Point defects in crystals that contain bismuth, calculated gap between filled and empty levels and maximum atomic spin moment

Each row gives gap between filled and empty levels and maximum atomic spin moment for one of 9 point defects in crystals that contain bismuth. The numbers were calculated with PBE+D3(BJ), using GPAW 26.7.0.

```
crystal      crystal structure                                      defect  gap between filled and empty levels (eV)  max. spin moment of an atom (μB)
BiTe                     P-3m1  Bi vacancy (site 3 of 3), cell of 35 atoms                                     0.000                              0.07
BiF5                      I4/m                  Mo-doped, cell of 24 atoms                                     0.000                              0.15
BiSBr                     Pnma                  Sn-doped, cell of 24 atoms                                     0.126                              0.19
BiSI                      Pnma                   P-doped, cell of 24 atoms                                     0.201                              0.21
BiSCl                     Pnma          S-on-Cl antisite, cell of 24 atoms                                     0.183                              0.36
BiSbTe2                   P3m1                  Mo-doped, cell of 36 atoms                                     0.000                              1.99
Bi2Se3                    Pnma                                    6.25% Cr                                     0.585                              2.77
MnBi2Te4                  R-3m                  Cu-doped, cell of 28 atoms                                     0.000                              3.96
MnBi2Te2Se2               R-3m                Se vacancy, cell of 27 atoms                                     0.054                              4.19
```

The table shows no clear link between maximum atomic spin moment and gap between filled and empty levels. The mean gap between filled and empty levels is 0.013 eV for the 4 crystals that contain tellurium. It is 0.219 eV for all other entries.